Maximum gap near the Fermi level and substitution energy across point defects in crystals that contain oxygen

For 12 point defects in crystals that contain oxygen I calculated the maximum gap near the Fermi level and substitution energy with PBEsol, using Quantum ESPRESSO 7.5. The results are in the table below.

| crystal | crystal structure | defect | max. gap near the Fermi level (eV) | substitution energy (eV) |
|---|---|---|---|---|
| Zr3GeO8 | I-42m | S-doped, cell of 24 atoms | 2.590 | 4.8 |
| La2O3 | C2/m | Cl-doped, −4.5% biaxial strain in the (11-20) plane, cell of 25 atoms | 3.122 | 3.7 |
| GaHO2 | Pmn2_1 | Sn-doped, cell of 32 atoms | 2.650 | 2.6 |
| LaCuSeO | P4/nmm | Pb-doped, cell of 32 atoms | 1.707 | 5.6 |
| LiBO2 | P2_1/c | Cl-doped, cell of 32 atoms | 2.377 | 4.8 |
| LiTaO3 | R3c | Ti-doped, cell of 40 atoms | 3.498 | 2.4 |
| Ba3SrNb2O9 | P-3m1 | La-doped, cell of 30 atoms | 2.968 | 0.4 |
| MgZnCd2O4 | P3m1 | Li-doped, cell of 32 atoms | 0.546 | 3.2 |
| MgZnO2 | Cm | In-doped, cell of 36 atoms | 1.434 | 1.0 |
| BaSrTi2O6 | P4mm | Ni-doped, cell of 40 atoms | 0.602 | 8.3 |
| Zn2SiSnO6 | P2_1/c | Al-doped, cell of 40 atoms | 2.252 | 1.4 |
| MnMoO4 | P2/c | In-doped, cell of 24 atoms | 0.269 | 0.5 |

In this set, maximum gap near the Fermi level and substitution energy do not seem to be related in any clear way. Maximum gap near the Fermi level ranges from 0.269 eV for In-doped MnMoO4 up to 3.498 eV for Ti-doped LiTaO3.